## Point defects in crystals that contain oxygen: maximum atomic spin moment and gap between filled and empty levels

The table below lists the maximum atomic spin moment and gap between filled and empty levels of 15 point defects in crystals that contain oxygen. All values were calculated with PBE0@PBE using GPAW. Before these calculations, the structures had been relaxed with another method, PBE.

| crystal | crystal structure | defect | max. spin moment of an atom (μB) | gap between filled and empty levels (eV) |
|---|---|---|---|---|
| Si2GeO6 | C2 | B-doped, cell of 36 atoms | 0.156 | 1.431 |
| AlBi3O6 | R3 | Sn-doped, cell of 30 atoms | 0.194 | 1.698 |
| NaAlO2 | R-3m | H interstitial, cell of 53 atoms | 0.222 | 3.967 |
| Zr3HfO8 | Amm2 | 6.25% N | 0.227 | 2.318 |
| Ca2WMoO8 | C2 | 6.25% N | 0.249 | 2.827 |
| BaZrO3 | cubic perovskite | 4.17% As | 0.259 | 1.823 |
| BaBe3O4 | P-62c | Be vacancy (3-fold site), cell of 63 atoms | 0.294 | 2.193 |
| Si3GeO8 | P2/m | 12.5% N | 0.296 | 3.312 |
| ZnBeO2 | I-42d | Ag-doped, cell of 40 atoms | 0.329 | 2.074 |
| BaO2 | I4/mmm | Lu-doped, cell of 24 atoms | 0.336 | 3.562 |
| YTaO4 | P2_1 | Y interstitial, cell of 25 atoms | 0.345 | 1.640 |
| GeO2 | P3_121 | Ge vacancy, cell of 26 atoms | 0.609 | 1.507 |
| Li2PdP2O7 | Imma | F-doped, cell of 24 atoms | 0.698 | 2.112 |
| K2TaNbO6 | Fm-3m | O interstitial, cell of 31 atoms | 0.851 | 3.822 |
| NbSbO5 | Cc | Nb vacancy, cell of 27 atoms | 0.878 | 2.209 |

For these crystals the gap between filled and empty levels does not follow the maximum atomic spin moment in any clear way. Although the Be vacancy in BaBe3O4 and Si3GeO8 with 12.5% N differ little in maximum atomic spin moment (0.294 μB against 0.296 μB), their gaps between filled and empty levels are clearly apart: 2.193 eV against 3.312 eV.